## Crystals that contain sulfur: calculated effective electron mass and minimum direct gap

Using vdW-DF-C09 calculations run in SIESTA, the effective electron mass and minimum direct gap were determined for 7 crystals that contain sulfur. The results are shown below. The geometries were taken from an earlier relaxation with PBEsol.

| crystal | electron mass (mₑ) | minimum direct gap (eV) |
|---|---|---|
| Pb5Te2Se2S (R3m) | 0.12 | 0.51 |
| ZnS (P6_3mc) | 0.17 | 2.40 |
| Cs2S (Pnma) | 0.29 | 2.24 |
| Ag2H6SeSO10 (P1) | 0.60 | 1.69 |
| Li2S (Pnma) | 0.80 | 4.06 |
| Li2H6SeSO10 (P1) | 0.89 | 4.01 |
| Na2H6SeSO10 (P1) | 0.89 | 3.98 |

Taking the 3 crystals that contain oxygen as one group, their mean effective electron mass comes to 0.79 mₑ, against 0.35 mₑ for all other crystals in the table. The effective electron mass and the minimum direct gap broadly rise together. Where the effective electron mass is larger, the minimum direct gap is usually larger too. A counterexample is provided by Ag2H6SeSO10, whose effective electron mass of 0.60 mₑ is larger than the 0.17 mₑ of ZnS, while its minimum direct gap of 1.69 eV is smaller than that of ZnS, which is 2.40 eV.